Calculated maximum atomic spin moment, density and formation energy of crystals that contain manganese

Below are 12 crystals that contain manganese with their maximum atomic spin moment, density and formation energy, calculated with PBEsol using Quantum ESPRESSO.

```
crystal             structure  max. spin moment of an atom (μB)  density (g/cm³)  formation energy (eV/atom)
LiMnF3       cubic perovskite                             4.030              2.9                      -2.328
Li7Mn4CoO12                C2                             3.056              4.3                      -1.908
MnCrN2F2                 Cmm2                             2.987              4.5                      -0.979
SrCaTiMnO6               Pmmm                             2.292              4.9                      -2.810
CsMn2P2                I4/mmm                             1.695              5.0                      -0.526
VMnO3                     R3c                             3.637              5.1                      -2.020
Mn2CrSe3                 Immm                             4.037              6.1                      -0.262
Ba2MnWO6                Fm-3m                             4.052              7.4                      -2.536
Mn3Zn4Cr               P4/mmm                             2.876              7.7                       0.168
MnRhGe                  P-62m                             3.564              8.9                      -0.351
Zr3HfMn8                 P3m1                             0.848              9.0                      -0.249
Mn3FeIr12               Im-3m                             2.165             19.5                      -0.107
```

There is a clear tendency here. Where the density is higher, the formation energy is usually higher too. Ba2MnWO6 and MnCrN2F2 go against this. Ba2MnWO6 has the higher density (7.4 g/cm³ against 4.5 g/cm³), yet its formation energy is lower (-2.536 eV/atom against -0.979 eV/atom). The highest formation energy belongs to Mn3Zn4Cr (0.168 eV/atom), the lowest formation energy to SrCaTiMnO6 (-2.810 eV/atom).